Here are maximum gap near the Fermi level, substitution energy and maximum atomic spin moment of 12 cadmium-doped crystals that contain oxygen. Every number comes from a PBEsol calculation in Quantum ESPRESSO 7.5.

| crystal | crystal structure | defect | max. gap near the Fermi level (eV) | substitution energy (eV) | max. spin moment of an atom (μB) |
|---|---|---|---|---|---|
| AlIn3O6 | R3 | Cd-doped, cell of 40 atoms | 1.63 | 3.01 | 0.10 |
| In2O3 | Ia-3 | Cd-doped, cell of 40 atoms | 0.88 | 3.09 | 0.10 |
| ScGa2InO6 | R3 | Cd-doped, cell of 40 atoms | 2.23 | 4.18 | 0.10 |
| AlAgO2 | P6_3/mmc | Cd-doped, cell of 32 atoms | 1.21 | 7.45 | 0.11 |
| AlCuO2 | R-3m | Cd-doped, cell of 28 atoms | 1.87 | 6.40 | 0.11 |
| ScIn3O6 | R3 | Cd-doped, cell of 40 atoms | 1.65 | 7.90 | 0.11 |
| AlGaO3 | C2/m | Cd-doped, cell of 30 atoms | 2.73 | 7.19 | 0.12 |
| NaTlO2 | R-3m | Cd-doped, cell of 28 atoms | 0.66 | 0.65 | 0.12 |
| LaYAl2O6 | R32 | Cd-doped, cell of 40 atoms | 4.45 | 8.23 | 0.12 |
| ScZnGaO4 | R3m | Cd-doped, cell of 28 atoms | 2.03 | 7.96 | 0.13 |
| Al2AsPO8 | I-4 | Cd-doped, cell of 24 atoms | 4.04 | 7.37 | 0.13 |
| NiO | R-3m | Cd-doped, cell of 28 atoms | 0.46 | 0.04 | 1.28 |

- The maximum gap near the Fermi level of Cd-doped LaYAl2O6 is the largest in the set (4.45 eV), and that of Cd-doped NiO is the smallest (0.46 eV).
- Sorting by maximum gap near the Fermi level roughly sorts by substitution energy as well, with a larger maximum gap near the Fermi level usually meaning a higher substitution energy.
- The tendency breaks for Cd-doped ScGa2InO6 and Cd-doped AlAgO2. Although the maximum gap near the Fermi level of Cd-doped ScGa2InO6 (2.23 eV) is larger than that of Cd-doped AlAgO2 (1.21 eV), the substitution energy of Cd-doped ScGa2InO6 (4.18 eV) is lower than that of Cd-doped AlAgO2 (7.45 eV).

All defects are neutral. Energies refer to atoms exchanged with the pure elements.